We calculated the band gap, transverse speed of sound, density of states near the Fermi level and Poisson's ratio of 11 crystals of two elements with PBE+D3(BJ), using CP2K, and collected the results in the table.

| crystal | band gap (eV) | transverse speed of sound (km/s) | DOS within 0.2 eV of the Fermi level (states/eV per atom) | Poisson's ratio |
|---|---|---|---|---|
| AlAs (NiAs type) | 0.0 | 2.92 | 0.20 | 0.307 |
| SnP (rock salt) | 0.0 | 2.77 | 0.31 | 0.265 |
| BaSi2 (P6/mmm) | 0.0 | 2.24 | 0.51 | 0.323 |
| Li3Ag (P6_3/mmc) | 0.0 | 2.15 | 0.34 | 0.280 |
| InAs (rock salt) | 0.0 | 2.04 | 0.57 | 0.320 |
| Ge3Pb (P3m1) | 0.0 | 2.01 | 0.17 | 0.239 |
| Li3Ag (I4/mmm) | 0.0 | 1.86 | 0.36 | 0.332 |
| AuSn (NiAs type) | 0.0 | 1.40 | 0.32 | 0.380 |
| SrAu2 (P6/mmm) | 0.0 | 1.39 | 0.32 | 0.343 |
| InSn (NiAs type) | 0.0 | 1.09 | 0.51 | 0.413 |
| AgS (zinc blende) | 0.0 | 0.62 | 0.90 | 0.485 |

Start with the extremes: the Poisson's ratio is highest for AgS, at 0.485, and lowest for Ge3Pb, at 0.239. There is a clear tendency in the table. Crystals whose transverse speed of sound is higher usually have a Poisson's ratio that is lower. An exception is AlAs: its transverse speed of sound is higher than that of Ge3Pb (2.92 km/s against 2.01 km/s), yet its Poisson's ratio is higher (0.307 against 0.239).